Crystals of space group I4/mcm: maximum atomic spin moment and band gap

Calculated values of maximum atomic spin moment and band gap for 6 crystals of space group I4/mcm follow. Method: r2SCAN. Program: the unnamed code. Geometries come from an earlier relaxation with PBE. Mean atomic mass: from the formula, not computed.

```json
[
  {"crystal": "CdCuF4", "max. spin moment of an atom (μB)": 0.768, "band gap (eV)": 2.09, "mean atomic mass (u)": 42},
  {"crystal": "SrRuO3", "max. spin moment of an atom (μB)": 1.137, "band gap (eV)": 0.00, "mean atomic mass (u)": 47},
  {"crystal": "CaMnF4", "max. spin moment of an atom (μB)": 4.218, "band gap (eV)": 3.25, "mean atomic mass (u)": 29},
  {"crystal": "Fe2B", "max. spin moment of an atom (μB)": 2.417, "band gap (eV)": 0.00, "mean atomic mass (u)": 41},
  {"crystal": "ZnCuF4", "max. spin moment of an atom (μB)": 0.771, "band gap (eV)": 1.88, "mean atomic mass (u)": 34},
  {"crystal": "CrSb2", "max. spin moment of an atom (μB)": 3.252, "band gap (eV)": 0.00, "mean atomic mass (u)": 99}
]
```

Sorting by the mean atomic mass gives no recognizable order in the maximum atomic spin moment. CdCuF4 sits at the bottom in maximum atomic spin moment with 0.768 μB. CaMnF4 sits at the top with 4.218 μB.